The table below lists the maximum atomic spin moment, density and volume per atom of 18 crystals that contain manganese, all calculated with PBEsol in the unnamed code.

| crystal | structure | max. spin moment of an atom (μB) | density (g/cm³) | volume per atom (Å³) |
|---|---|---|---|---|
| Mn3Pt | Cu3Au type | 0.622 | 12.9 | 11.600 |
| MnNiSb6 | C2/m | 1.256 | 7.5 | 23.502 |
| Na4Mn4As3P | Pmm2 | 1.702 | 4.6 | 17.173 |
| Hf5MnAs4 | C2/m | 1.784 | 11.5 | 18.051 |
| Mn7Co | Cmmm | 2.008 | 8.5 | 10.811 |
| YTa3Mn3Ge6 | P6mm | 2.053 | 9.8 | 16.110 |
| Mn2Co2N | Cmmm | 2.069 | 8.1 | 9.910 |
| MnB2 | P6/mmm | 2.130 | 5.7 | 7.409 |
| MnFeCo6 | P4/mmm | 2.418 | 9.4 | 10.256 |
| MnCrAs2 | Pnnm | 2.485 | 7.1 | 15.029 |
| Mn2Fe3Ni7 | Fmmm | 2.638 | 8.8 | 10.841 |
| MnRu | CsCl type | 2.871 | 10.1 | 12.835 |
| MnCrSb2 | Pnnm | 2.893 | 7.7 | 18.969 |
| Mn3FeNi3Pt | P-4m2 | 3.051 | 10.3 | 11.908 |
| MnFe3CoNi3 | Amm2 | 3.052 | 8.5 | 11.172 |
| MnFe2Ni4Pd | Pmmm | 3.204 | 9.1 | 11.522 |
| Mn2PtRuSb2 | Pmn2_1 | 3.264 | 10.6 | 16.941 |
| K2MnF4 | I4/mmm | 4.067 | 3.1 | 16.192 |

If one sorts the table by maximum atomic spin moment, the volume per atom shows no clear pattern along the list. Among the 3 crystals that contain antimony, the mean volume per atom is 19.804 Å³. The remaining crystals have a mean of 12.721 Å³.